Calculations with r2SCAN in the unnamed plane-wave code give the formation energy, basal-plane phonon-limited resistivity at 300 K, electron–phonon coupling constant and electron mean free path at 300 K of the 9 crystals of space group P-62m shown in the table.

| crystal | formation energy (eV/atom) | basal-plane phonon-limited resistivity at 300 K (μΩ cm) | electron–phonon coupling λ | electron mean free path at 300 K (nm) |
|---|---|---|---|---|
| ScRuGe | -0.861 | 1125.94 | 0.37 | 3.9 |
| Zr3Ti3SiGe2 | -0.860 | 80.25 | 0.25 | 5.7 |
| Zr3Al3Cu2Pd | -0.620 | 70.42 | 0.25 | 5.9 |
| Al2Pd | -0.597 | 21.05 | 0.51 | 8.7 |
| TaW2N3 | -0.552 | 25.52 | 0.97 | 3.3 |
| Ni2Si | -0.527 | 15.85 | 0.21 | 12.6 |
| AlRu5 | -0.055 | 65.82 | 1.05 | 1.6 |
| ScHf5 | -0.012 | 36.90 | 0.31 | 5.2 |
| Cu2Ge | 0.123 | 17.15 | 0.49 | 8.3 |

A higher basal-plane phonon-limited resistivity at 300 K tends to go with a lower formation energy. Although the basal-plane phonon-limited resistivity at 300 K of AlRu5 is higher than that of Al2Pd (65.82 μΩ cm against 21.05 μΩ cm), its formation energy is higher (-0.055 eV/atom against -0.597 eV/atom). Cu2Ge has the highest formation energy in the table, at 0.123 eV/atom, and ScRuGe the lowest, at -0.861 eV/atom.